### A table of lattice parameter b and volume per atom for crystals of space group Pmmm that contain oxygen

Below are the lattice parameter b and volume per atom of 7 crystals of space group Pmmm that contain oxygen. They come from rigid-ion Morse calculations in LAMMPS. The mean atomic mass follows directly from the composition. It is not computed.

| crystal | b (Å) | volume per atom (Å³) | mean atomic mass (u) |
|---|---|---|---|
| SiGeO4 | 6.14 | 8.88 | 27.5 |
| Mg3ZnO4 | 4.22 | 9.41 | 25.3 |
| TiGe3O8 | 6.29 | 9.66 | 32.8 |
| TiGeO4 | 6.37 | 9.92 | 30.7 |
| TiSnO4 | 6.59 | 11.23 | 38.4 |
| Zr2SiSnO8 | 6.52 | 11.50 | 38.1 |
| SrCaTiSnO6 | 5.58 | 12.45 | 39.0 |

The volume per atom is largest for SrCaTiSnO6, at 12.45 Å³, and smallest for SiGeO4, at 8.88 Å³. In most cases, a larger volume per atom goes with a higher mean atomic mass. An exception is Mg3ZnO4. Its volume per atom of 9.41 Å³ is larger than the 8.88 Å³ of SiGeO4. Its mean atomic mass of 25.3 u is lower than the 27.5 u of SiGeO4. On average, the volume per atom is 11.73 Å³ for the 3 crystals that contain tin. For the rest, it is 9.47 Å³.